# Calculated density of states near the Fermi level, density and volume per atom for crystals that contain tellurium

The table below lists the density of states near the Fermi level, density and volume per atom of 12 crystals that contain tellurium, which I calculated with PBE+D3(BJ) in VASP 6.6.1. The mean atomic mass did not need a calculation and simply followed from the chemical formula.

```
crystal,structure,DOS within 0.2 eV of the Fermi level (states/eV per atom),mean atomic mass (u),density (g/cm³),volume per atom (Å³)
TaReTeSe3,P3m1,0.83,122,9.379,21.589
VReTeS3,P3m1,0.72,77,6.796,18.771
Fe4Te3Se,P4mm,0.66,86,7.265,19.576
Ti2TeSe2S,P3m1,0.60,69,5.326,21.477
TaPtTe4,P2/m,0.60,148,9.435,26.002
SnTeSe,P-3m1,0.46,108,6.365,28.288
MnInBiTe4,R3m,0.41,127,7.234,29.157
Pt3Te2Se4,P-3m1,0.36,128,10.052,21.225
Ga2Sb2Te5Se,Pm,0.32,110,6.612,27.624
Al2Te2Se,R-3m,0.28,78,5.235,24.622
CdGe2SnTe2,R3m,0.24,105,5.806,30.106
Li2Be2TeC,P4mm,0.17,29,3.883,12.223
```

The density ranged from 3.883 g/cm³ for Li2Be2TeC up to 10.052 g/cm³ for Pt3Te2Se4. There was a general tendency for a higher density to go with a higher mean atomic mass. One exception was VReTeS3: its density was higher than that of CdGe2SnTe2 (6.796 g/cm³ against 5.806 g/cm³), yet its mean atomic mass was lower (77 u against 105 u). The lower density of CdGe2SnTe2 despite its heavier atoms came down to volume. Each atom occupied 30.106 Å³ in CdGe2SnTe2 but only 18.771 Å³ in VReTeS3, and density is mean atomic mass divided by volume per atom.